## Crystals with the fluorite structure: minimum direct gap and lattice parameter a

For 11 crystals with the fluorite structure, the minimum direct gap and lattice parameter a given below were calculated at the LAK level using VASP. The mean atomic mass column follows from the formulas and is not an outcome of the calculations.

```
crystal  mean atomic mass (u)  minimum direct gap (eV)  a (Å)
CeO2                       57                      2.2   5.49
SnO2                       50                      2.4   5.10
BaBr2                      99                      5.1   7.78
CaF2                       26                      7.9   5.44
PbF2                       82                      5.2   5.97
SrCl2                      53                      5.9   7.01
ZrO2                       41                      4.3   5.14
HfO2                       70                      4.5   5.07
CaBr2                      67                      4.4   7.17
CdBr2                      91                      1.9   7.04
BaF2                       58                      7.0   6.22
```

In terms of minimum direct gap, CaF2 (7.9 eV) and CdBr2 (1.9 eV) mark the two ends of the range. The minimum direct gap and the mean atomic mass of these crystals do not appear to be related in any systematic way. The 3 crystals that contain fluorine have a mean minimum direct gap of 6.7 eV, compared with 3.8 eV for the rest.